Crystals of space group P-6 compared by minimum direct gaps

We calculated the minimum direct gaps of 10 crystals of space group P-6 with PBE, running the calculations in GPAW. The table gathers the results. Before these calculations, the crystal structures had been relaxed with a different method, PBEsol. One column needs no calculation at all: the mean atomic mass comes straight from the formula.

```
crystal	minimum direct gap (eV)	mean atomic mass (u)
YScH6O6	4.27	17
LuYH6O6	3.95	26
LaYH6O6	3.93	24
Si3Ge3N8	3.27	30
YInH6O6	3.11	22
Y3CuTeSeS3	1.71	70
Hf3Ge3N8	1.65	62
NaY3TeSeS3	1.42	66
KY3TeSeS3	1.11	68
Ge3Sn3N8	0.81	49
```

Scanning the minimum direct gap column, you will find the largest value for YScH6O6, at 4.27 eV, and the smallest for Ge3Sn3N8, at 0.81 eV. In this table, mean atomic mass and minimum direct gap tend to pull against each other, with a higher mean atomic mass in most cases pairing with a smaller minimum direct gap. Not every pair follows this rule. Y3CuTeSeS3 has a higher mean atomic mass than Ge3Sn3N8 (70 u against 49 u), yet its minimum direct gap is larger: 1.71 eV against 0.81 eV. Averaged over the 4 crystals that contain oxygen, the minimum direct gap is 3.81 eV, compared with 1.66 eV for the remaining crystals.